The table below collects the Poisson's ratio and elastic constant C44 of 19 crystals that contain cobalt, all of which were calculated at the EAM level with LAMMPS 22 Jul 2025.

```
crystal            Poisson's ratio  C44 (GPa)
Co2NiPt (P4/mmm)              0.37       91.1
FeCo2Pd (P4mm)                0.36       98.5
CoNiPd2 (P-6m2)               0.36       38.7
Co5CuAg2 (P3m1)               0.36       37.4
FeCo2Pd (P4/mmm)              0.35       87.3
CoAg (NiAs type)              0.35       42.3
Co6NiPt (P-6m2)               0.35       66.7
Co3Pd (R-3m)                  0.35       53.9
Co2Ag (I4/mmm)                0.35       78.1
CoAg (P4/nmm)                 0.35       69.7
AlCo2Ag (P-6m2)               0.34       39.5
AlFeCo2 (Heusler)             0.33       99.0
CoCu8 (I4/mmm)                0.33       79.7
FeCoNi2 (P-3m1)               0.33       57.6
Co3NiCu (R3m)                 0.32       56.1
CoCu2 (CdI2 type)             0.32       46.1
CoCu3 (I4/mmm)                0.31       86.7
CoCu (R-3m)                   0.31       51.5
Al3Co (R-3m)                  0.31       41.1
```

Knowing the elastic constant C44 of a crystal in this set says little about its Poisson's ratio, since the two vary without any evident pattern. For the 4 crystals that contain iron, the mean elastic constant C44 comes to 85.6 GPa, and for the remaining crystals to 58.6 GPa.